Worked example on crystals that contain lanthanum: formation energy, degree of spin polarisation near the Fermi level and net spin moment per atom

Using VASP with PBEsol, the formation energy, degree of spin polarisation near the Fermi level and net spin moment per atom were calculated for each of 6 crystals that contain lanthanum, and the table records the results.

| crystal | structure | formation energy (eV/atom) | degree of spin polarisation (%) | net moment per atom (μB) |
|---|---|---|---|---|
| LaTiAl2O6 | P4/mmm | -2.90 | 99.8 | 0.10 |
| La2ScFeSe6 | Fm-3m | -1.22 | 83.4 | 0.09 |
| La2TiGaO6 | P4/mmm | -3.02 | 40.4 | 0.07 |
| LaMn3Si2 | P6/mmm | -0.40 | 34.8 | 0.90 |
| LaNi4Cu | P-6m2 | -0.26 | 28.5 | 0.09 |
| LaGdSi4 | I-4m2 | -0.69 | 10.4 | 1.14 |

When the crystals were compared by degree of spin polarisation near the Fermi level and by formation energy, a higher degree of spin polarisation near the Fermi level was mostly matched by a lower formation energy. Comparing LaTiAl2O6 with La2TiGaO6 gave a counterexample. The degree of spin polarisation near the Fermi level of LaTiAl2O6, 99.8 %, was higher than that of La2TiGaO6, 40.4 %, whereas its formation energy, -2.90 eV/atom, was higher than the -3.02 eV/atom found for La2TiGaO6.